Results for crystals of three elements: Debye temperature and density

The table lists the Debye temperature and density of 11 crystals of three elements, calculated with SevenNet-l3i5 in SevenNet. Mean atomic masses are taken from the formulas, while all other values are calculated.

```
crystal                    elastic Debye temperature (K)  density (g/cm³)  mean atomic mass (u)
LaAlO3 (cubic perovskite)                         623.85             6.42                 42.78
V6AlAs (Pm-3)                                     381.61             6.18                 50.94
Al2Co9Ge (P-3m1)                                  366.40             7.97                 54.75
CoPdSi2 (Pmmn)                                    315.20             7.32                 55.38
HfSiC2 (P3m1)                                     381.00             7.21                 57.65
TaSiC2 (P6_3mc)                                   423.39             7.81                 58.26
VWC (P3m1)                                        409.45            11.44                 82.26
CoPt3Ge4 (Pm)                                     207.37            12.19                116.84
TaAgRu2 (Heusler)                                 231.57            12.78                122.74
CdHg4Se5 (Imm2)                                   143.35             7.08                130.96
SnPb3Te4 (Pm-3m)                                  173.22             7.45                156.34
```

Where the mean atomic mass is higher, the Debye temperature is usually lower. Compare TaSiC2 and Al2Co9Ge: the mean atomic mass is 58.26 u for TaSiC2 and 54.75 u for Al2Co9Ge, yet the Debye temperature of TaSiC2, 423.39 K, is higher than that of Al2Co9Ge, 366.40 K.